# Computed electron affinity, minimum direct gap and surface energy for a set of films that contain cadmium

The table below collects the calculated electron affinity, minimum direct gap and surface energy of 12 films that contain cadmium, obtained with r2SCAN in VASP.

```
crystal	crystal structure	film	electron affinity (eV)	minimum direct gap (eV)	surface energy (J/m²)
CaCd2P2(11-20)	P-3m1	6.4 Å	3.84	0.8	0.89
MgCd3O4(010)	Amm2	12.9 Å	4.78	0.8	0.87
Cd4HgS5(11-20)	R3m	6.2 Å	4.13	1.9	0.45
CdSiBi2(110)	I-42d	11.5 Å	4.14	0.5	0.38
MgZn3CdSe5(100)	Imm2	4.1 Å	3.36	2.6	0.35
Cd3Se2S(100)	Imm2	4.3 Å	3.71	2.4	0.33
CdSe(11-20)	wurtzite	8.6 Å	4.14	2.0	0.32
ZnCdTe2(010)	Cm	6.6 Å	3.48	2.1	0.30
CdTe(10-10)	wurtzite	11.9 Å	3.88	1.7	0.24
ZnCd2Hg3Te3S3(010)	Cm	19.5 Å	4.99	0.4	0.21
Cd2Hg3Te3Se2(010)	Cm	9.2 Å	4.27	1.2	0.20
Cd2Hg2Te3Se(11-20)	R3m	4.6 Å	3.67	1.8	0.17
```

The surface energy ranges from 0.17 J/m² for Cd2Hg2Te3Se(11-20) to 0.89 J/m² for CaCd2P2(11-20). Across these crystals, the minimum direct gap does not follow the surface energy in any evident way.